### Point defects in crystals that contain tellurium, calculated defect formation energy and maximum shift of a host atom

Calculated defect formation energy and maximum shift of a host atom for 13 point defects in crystals that contain tellurium. Method PBE, program VASP.

```
crystal	crystal structure	defect	defect formation energy (eV)	max. shift of a host atom (Å)
Hf3Te3Se2S	–	Se-on-Te antisite (site 3 of 3), sheet, cell of 27 atoms	-0.762	0.0
Zn4TeSe3	P-43m	Te vacancy, cell of 31 atoms	2.877	0.9
LiSbTe2	R-3m	Li vacancy, −1% biaxial strain in the (0001) plane, cell of 27 atoms	1.607	0.1
Sb6Te8Se	Cm	Sb vacancy (site 6 of 6), cell of 29 atoms	1.700	0.2
MgZnTeSe	P3m1	Mg-on-Zn antisite, cell of 36 atoms	-1.216	0.1
Bi3SbTe3S3	–	S vacancy (next to 4 Bi and 2 Sb), sheet, cell of 19 atoms	1.559	0.4
CuBiTeO	P4/nmm	Te-on-Bi antisite, cell of 32 atoms	2.084	0.1
AlInTe2	R-3m	In interstitial, cell of 29 atoms	1.105	0.5
FeTeSe	Pmn2_1	Fe vacancy, cell of 23 atoms	1.296	0.1
Bi2TeO2	I4/mmm	Te interstitial, cell of 26 atoms	3.236	0.8
Bi3SbTe6	–	Sb-on-Te antisite (site 1 of 6), sheet, cell of 20 atoms	1.221	0.1
MgZn3Te4	P-43m	H interstitial, cell of 33 atoms	1.731	0.6
Cd5Te3Se2	Cm	Te vacancy (site 2 of 3), cell of 29 atoms	2.296	0.9
```

Of all entries, the Te interstitial in Bi2TeO2 has the highest defect formation energy and the Mg-on-Zn antisite in MgZnTeSe the lowest (3.236 eV and -1.216 eV). Where the maximum shift of a host atom is larger, the defect formation energy is mostly higher too. Exception: the In interstitial in AlInTe2 has the larger maximum shift of a host atom (0.5 Å vs 0.1 Å for the Te-on-Bi antisite in CuBiTeO), but its defect formation energy is lower (1.105 eV vs 2.084 eV). The defects considered carry no charge, and their energies assume atoms exchanged with the pure elements.